**Calculated density of states near the Fermi level, Fermi velocity, lattice parameter a and density of crystals of the CsCl type**

Using PBE in VASP 6.6.1, we calculate the density of states near the Fermi level, Fermi velocity, lattice parameter a and density for each of 12 crystals of the CsCl type. The table shows the values.

```
crystal  DOS within 0.2 eV of the Fermi level (states/eV per atom)  mean Fermi velocity (×10⁵ m/s)  a (Å)  density (g/cm³)
MgZn                                                          0.33                          13.041   3.30              4.1
CuPt                                                          1.04                           3.099   3.02             15.6
BaCu                                                          0.97                           5.105   3.98              5.3
PtMo                                                          1.72                           3.912   3.17             15.1
ScZn                                                          0.96                           3.450   3.35              4.9
NaS                                                           0.94                           4.789   3.40              2.3
TiIn                                                          1.46                           2.361   3.39              7.0
PtSi                                                          0.35                           9.174   3.08             12.7
CsRb                                                          1.09                           5.324   5.90              1.8
HfPb                                                          1.29                           3.277   3.62             13.5
BaCd                                                          0.76                           5.927   4.25              5.4
MgNb                                                          1.15                           3.330   3.35              5.2
```

In most cases, a higher density of states near the Fermi level goes with a lower Fermi velocity. PtMo and CuPt go against this tendency: PtMo has the higher density of states near the Fermi level (1.72 states/eV per atom against 1.04 states/eV per atom), yet its Fermi velocity is higher, 3.912 ×10⁵ m/s against 3.099 ×10⁵ m/s. Likewise, CsRb shows the higher density of states near the Fermi level (1.09 states/eV per atom, compared with 0.96 states/eV per atom for ScZn), while its Fermi velocity is higher: 5.324 ×10⁵ m/s against 3.450 ×10⁵ m/s for ScZn. Of all entries, MgZn shows the highest Fermi velocity (13.041 ×10⁵ m/s) and TiIn the lowest Fermi velocity (2.361 ×10⁵ m/s).